**Computed values of surface energy, band gap and work function for films that contain arsenic**

Listed below are the surface energy, band gap and work function of 14 films that contain arsenic. None of the values is taken from experiment: each was calculated with PBEsol, with GPAW used for the runs.

```
crystal,crystal structure,film,surface energy (J/m²),band gap (eV),work function (eV)
Ga5Sb4As(010),Cm,6.4 Å,0.6,0.00,4.73
In3Sb2As(10-10),P-3m1,14.2 Å,0.6,0.00,4.46
PtAs2(001),C2/m,16.6 Å,0.8,0.00,4.70
TiAs2(010),Pnnm,3.3 Å,1.0,0.00,4.32
CaCoNiAs2(100),I-4m2,4.0 Å,1.0,0.00,4.64
AlB2AsP2(010),Imm2,6.9 Å,1.1,0.00,4.83
Pd2As(10-10),P-62m,5.8 Å,1.1,0.00,4.78
MnPtAs(110),half-Heusler,8.4 Å,1.3,0.00,4.60
CeNiAs(11-20),P6_3/mmc,4.0 Å,1.5,0.00,3.64
TiAs(11-20),P6_3/mmc,5.4 Å,1.6,0.00,4.35
RuAs(001),Pnma,6.3 Å,1.7,0.00,4.99
NiRhAs(100),P4/nmm,7.1 Å,1.8,0.00,4.88
NbAs(100),I4_1md,8.6 Å,2.6,0.00,4.63
Nb2AsP(100),Imm2,10.1 Å,2.7,0.00,4.63
```

If the crystals are sorted by surface energy, the values of work function show no recognisable trend.